### Results for films that contain tellurium: ionisation energy, minimum direct gap and electron affinity

Each row of the table is one of 6 films that contain tellurium, with its ionisation energy, minimum direct gap and electron affinity as obtained from PBE calculations in PySCF 2.15.1. The crystal structures used here were relaxed beforehand with PBEsol.

| crystal | crystal structure | film | ionisation energy (eV) | minimum direct gap (eV) | electron affinity (eV) |
|---|---|---|---|---|---|
| BaTe3(100) | P-42_1m | 4.0 Å | 3.475 | 0.833 | 2.929 |
| GeSnTeSe(110) | P4mm | 11.8 Å | 4.324 | 0.655 | 3.700 |
| SnPb2TeSe2(100) | Imm2 | 8.7 Å | 4.325 | 0.519 | 3.806 |
| LaSbTe(100) | – | 9 Å, Te at the surface | 4.339 | 0.183 | 4.188 |
| IrSbTe(100) | Pca2_1 | 12.8 Å | 4.842 | 0.412 | 4.628 |
| CdHgTeS(11-20) | – | 8 Å, Te at the surface | 5.315 | 1.589 | 3.726 |

The minimum direct gap mostly runs against the electron affinity, so that a larger electron affinity tends to come with a smaller minimum direct gap. This does not hold for IrSbTe(100) and LaSbTe(100). Although IrSbTe(100) has the larger electron affinity of the two (4.628 eV against 4.188 eV), its minimum direct gap is larger, at 0.412 eV against 0.183 eV. At 1.589 eV, the minimum direct gap of CdHgTeS(11-20) is the largest in this set, while LaSbTe(100) has the smallest minimum direct gap, 0.183 eV. The crystals GeSnTeSe(110) and CdHgTeS(11-20) have nearly the same electron affinity, 3.700 eV and 3.726 eV, but clearly different values of the minimum direct gap, 0.655 eV and 1.589 eV.